Computed density of states near the Fermi level, density, shear modulus and maximum zone-centre phonon frequency without LO shift for crystals of space group Cmmm

Each of the 15 crystals of space group Cmmm below is given with its density of states near the Fermi level, density, shear modulus and maximum zone-centre phonon frequency without LO shift. These were calculated with PBEsol in the unnamed code.

| crystal | DOS within 0.2 eV of the Fermi level (states/eV per atom) | density (g/cm³) | shear modulus (GPa) | max. phonon at Γ, no LO shift (cm⁻¹) |
|---|---|---|---|---|
| NbMoSi4 | 0.3 | 6.02 | 159.65 | 391.5 |
| V5Si | 1.0 | 6.13 | 62.64 | 393.1 |
| Al3CoRu2 | 0.7 | 7.50 | 113.53 | 387.1 |
| V5Ru | 1.0 | 7.63 | 67.34 | 310.1 |
| WMoSi4 | 0.1 | 8.15 | 195.56 | 443.4 |
| InWO4 | 0.2 | 8.34 | 80.12 | 785.8 |
| TaMoO4 | 0.6 | 8.36 | 113.55 | 709.8 |
| VIrO4 | 0.6 | 8.40 | 92.19 | 711.2 |
| In3Pb | 0.4 | 8.55 | 6.41 | 106.7 |
| Nb3Cu | 0.8 | 8.85 | 50.32 | 231.7 |
| Al3Rh5 | 0.6 | 9.22 | 85.66 | 378.0 |
| LuWO4 | 0.5 | 9.41 | 75.85 | 790.2 |
| RhIrO4 | 0.5 | 9.57 | 103.96 | 751.0 |
| Ta5Mo | 1.1 | 16.08 | 67.83 | 202.8 |
| NbW5 | 0.4 | 17.58 | 137.99 | 230.4 |

The density ranges from 6.02 g/cm³ for NbMoSi4 to 17.58 g/cm³ for NbW5. The maximum zone-centre phonon frequency without LO shift and the density show no clear relation here. Of these crystals, 3 contain silicon. Their mean density is 6.77 g/cm³, against 9.96 g/cm³ for the others.